VASP 6.6.1 calculations at the r2SCAN level supplied the minimum direct gap, density, formation energy and mean nearest-neighbour distance of the 10 crystals that contain tin collected here.

| crystal | structure | minimum direct gap (eV) | density (g/cm³) | formation energy (eV/atom) | mean nearest-neighbour distance (Å) |
|---|---|---|---|---|---|
| CaMoSnO6 | P312 | 2.6 | 4.9 | −2.33 | 1.9941 |
| TiSnPb2O6 | I4/m | 2.8 | 8.7 | −2.08 | 2.1152 |
| WSnO5 | Cc | 1.9 | 7.5 | −1.99 | 1.8729 |
| TaSn2BiO6 | R-3 | 2.5 | 8.1 | −1.84 | 2.1026 |
| SnO2 | Fddd | 2.7 | 3.6 | −1.39 | 1.9244 |
| SnO2 | P6_422 | 2.6 | 3.7 | −1.39 | 1.9281 |
| SnPb3Te4 | P4/mmm | 0.6 | 7.6 | −0.45 | 3.2264 |
| Zn2Sn2SbAsP2 | P1 | 0.5 | 5.1 | −0.20 | 2.4604 |
| GeSnTe2 | C2/m | 0.3 | 6.3 | −0.11 | 3.0125 |
| Si3Sn | Pmn2_1 | 0.5 | 3.6 | 0.11 | 2.4043 |

Of all the crystals listed, Si3Sn has the highest formation energy (0.11 eV/atom) and CaMoSnO6 the lowest formation energy (−2.33 eV/atom). As a rule, though not without exceptions, the formation energy is lower where the minimum direct gap is larger. SnO2 (Fddd) and WSnO5 do not fit the pattern. The minimum direct gap of SnO2 (Fddd), 2.7 eV, is larger than that of WSnO5, 1.9 eV, but its formation energy is higher: −1.39 eV/atom versus −1.99 eV/atom. Among the 6 crystals that contain oxygen, the mean formation energy is −1.84 eV/atom, compared with −0.16 eV/atom among the others.